For 15 films with (0001) faces that contain oxygen, the band gap, electron affinity and ionisation energy given here were obtained from PBE calculations carried out with CP2K 2026.2. The geometries were taken from an earlier relaxation with PBEsol.

```
crystal         crystal structure                    film  band gap (eV)  electron affinity (eV)  ionisation energy (eV)
Ga2O3(0001)                  R-3c                   9.0 Å          2.887                     4.1                    7.02
AlGa3O6(0001)                   –  9 Å, Al at the surface          3.108                     3.9                    6.98
MgTiO3(0001)                  R-3                  18.5 Å          3.590                     2.3                    5.90
Sc2O3(0001)                 P-3m1                  16.6 Å          3.725                     3.3                    6.98
GeO2(0001)                 P3_221                  11.4 Å          3.588                     4.7                    8.33
AlGaO3(0001)                  R-3                  17.7 Å          3.827                     2.8                    6.68
ScGa3O6(0001)                   –  9 Å, Sc at the surface          2.649                     1.2                    3.87
SiO2(0001)                 P3_221                   5.5 Å          3.743                     4.6                    8.33
Mg2Pt3O8(0001)               R-3m                  14.5 Å          1.361                     5.3                    6.65
GaInO3(0001)                  R-3                   9.4 Å          1.911                     4.6                    6.49
LiNbO3(0001)                  R-3                   9.5 Å          4.054                     2.9                    6.95
In2O3(0001)                  R-3c                   4.8 Å          1.250                     4.4                    5.64
TiNiO3(0001)                  R-3                   9.0 Å          0.817                     6.5                    7.27
YGa3O6(0001)                    –   9 Å, Y at the surface          1.657                     0.8                    2.43
SnO2(0001)                 P3_221                  10.4 Å          1.877                     5.4                    7.25
```

AlGaO3(0001) and Mg2Pt3O8(0001) have nearly the same ionisation energy, 6.68 eV and 6.65 eV, but clearly different values of the electron affinity, 2.8 eV and 5.3 eV. In general, a higher ionisation energy goes along with a larger electron affinity in this set. Ga2O3(0001) and Mg2Pt3O8(0001) go against this: Ga2O3(0001) has the higher ionisation energy of the two (7.02 eV against 6.65 eV), yet its electron affinity is smaller (4.1 eV against 5.3 eV). For the 6 crystals that contain gallium, the mean ionisation energy comes to 5.58 eV, and for the others to 7.03 eV.